How crystals that contain germanium differ in formation energy, density and bulk modulus

Here are 14 crystals that contain germanium, with their formation energy, density and bulk modulus as calculated with MACE-MPA-0 using MACE.

| crystal | formation energy (eV/atom) | density (g/cm³) | bulk modulus (GPa) |
|---|---|---|---|
| Ta3Co3SiGe2 (P-6) | −0.4392 | 11.9 | 216 |
| Co6Ni2Si3Ge (Pm) | −0.4056 | 8.0 | 216 |
| ZrNbGe2 (Immm) | −0.4274 | 7.6 | 149 |
| NdMn6SiGe5 (P-6m2) | −0.3362 | 7.5 | 110 |
| Ni6Pd2Si7Ge (Pm) | −0.4778 | 6.7 | 154 |
| Sr2GePbO6 (P4/mmm) | −2.0216 | 6.6 | 126 |
| Ti2Mo2Si5Ge3 (Amm2) | −0.3711 | 6.3 | 157 |
| HfSi2GeO8 (Pmmm) | −2.5950 | 6.2 | 230 |
| TiCoSi2Ge2 (R3m) | −0.2783 | 5.5 | 115 |
| ZrSi2GeO8 (Cmm2) | −2.5825 | 5.0 | 224 |
| ZnGeSe3 (R-3) | −0.2565 | 5.0 | 27 |
| Si5Ge2C3 (Cm) | 0.1096 | 3.8 | 130 |
| CaSi2Ge2 (P-3m1) | −0.0888 | 3.8 | 56 |
| Si14Ge4SnC (P1) | 0.1031 | 3.3 | 69 |

By and large, the higher the formation energy, the lower the bulk modulus. Not every pair fits. With a formation energy of −0.4056 eV/atom, Co6Ni2Si3Ge is ahead of Sr2GePbO6 at −2.0216 eV/atom, but its bulk modulus of 216 GPa is higher than the 126 GPa of Sr2GePbO6. Split the table in two. The 3 crystals that contain oxygen average 193 GPa in bulk modulus, the remainder 127 GPa.